**Computed band gap and formation energy for crystals of space group Cmm2 that contain selenium**

I calculated the band gap and formation energy of 6 crystals of space group Cmm2 that contain selenium with PBE, using Quantum ESPRESSO 7.5, and collect the results in the table below. The mean atomic mass column requires no calculation, as it is determined by the formula of each crystal.

| crystal | band gap (eV) | mean atomic mass (u) | formation energy (eV/atom) |
|---|---|---|---|
| TaNbTl6Se4S4 | 1.937 | 121.52 | -0.65 |
| VCu3Se2S2 | 0.862 | 57.96 | -0.56 |
| ZnCd3Te2Se2 | 0.431 | 101.97 | -0.52 |
| Rb4MoSe2S2 | 0.324 | 73.32 | -0.85 |
| HfTiV2Se8 | 0.000 | 80.00 | -0.79 |
| Cu2AuAsSe2S2 | 0.000 | 77.63 | -0.06 |

The mean atomic mass and the band gap show no consistent relation across these crystals.